## Crystals of space group P-62m that contain carbon: band gap and lattice parameter a

The band gap and lattice parameter a of 6 crystals of space group P-62m that contain carbon were calculated with r2SCAN, using GPAW 26.7.0, and are given in the table.

```
crystal    band gap (eV)  a (Å)
Ta3NbW2C6          0.000  5.191
Zn5TeC2            0.191  6.298
Ta3Nb2WC6          0.000  5.236
Y3CF5              1.575  6.538
Y3CCl5             1.320  7.789
Y3H5C              0.000  6.300
```

Mean band gap: 0.965 eV for the 3 crystals that contain yttrium, 0.064 eV for the others. A larger lattice parameter a generally goes with a larger band gap here, though not in every case. Compare Y3CCl5 and Y3CF5. Y3CCl5 has a larger lattice parameter a (7.789 Å vs 6.538 Å), but its band gap is smaller: 1.320 eV vs 1.575 eV.